# Survey of electron affinity, surface energy, band gap and mean nearest-neighbour distance in films with (110) faces

Using VASP with PBE, we computed the electron affinity, surface energy, band gap and mean nearest-neighbour distance for a set of 10 films with (110) faces, listed in the table that follows.

```
crystal        crystal structure    film  electron affinity (eV)  surface energy (J/m²)  band gap (eV)  mean nearest-neighbour distance (Å)
RbNaTiF6(110)              F-43m  12.0 Å                     4.1                    0.3           4.25                                2.046
CsI(110)               CsCl type   6.6 Å                     1.6                    0.1           3.41                                3.935
Ta2O5(110)                  Cmmm  11.1 Å                     4.1                    0.6           2.36                                1.914
GeSnO4(110)               I4_1md   9.4 Å                     6.5                    0.8           1.49                                1.911
ZnO(110)             zinc blende   6.5 Å                     4.6                    0.9           1.35                                1.929
MgZnO2(110)               P4/mmm  10.7 Å                     3.4                    0.7           1.19                                2.136
Sc4InN5(110)              I4/mmm   9.1 Å                     2.9                    1.0           0.89                                2.207
Sc4AlN5(110)              I4/mmm   4.5 Å                     2.7                    1.1           0.79                                2.079
Ca3BN3(110)               P4/mmm  12.6 Å                     2.0                    0.6           0.74                                1.898
InN(110)             zinc blende   8.9 Å                     4.8                    1.3           0.43                                2.142
```

At the top of the range, the band gap of RbNaTiF6(110) is largest, at 4.25 eV. At the bottom sits InN(110), with 0.43 eV. The surface energy and the band gap pull in opposite directions. A higher surface energy usually means a smaller band gap. Not every crystal fits, though. ZnO(110) has a surface energy of 0.9 J/m² against 0.6 J/m² for Ca3BN3(110), but its band gap, at 1.35 eV, is larger than the 0.74 eV of Ca3BN3(110). For the 4 entries that contain nitrogen, the mean band gap comes to 0.71 eV, while the remaining crystals average 2.34 eV.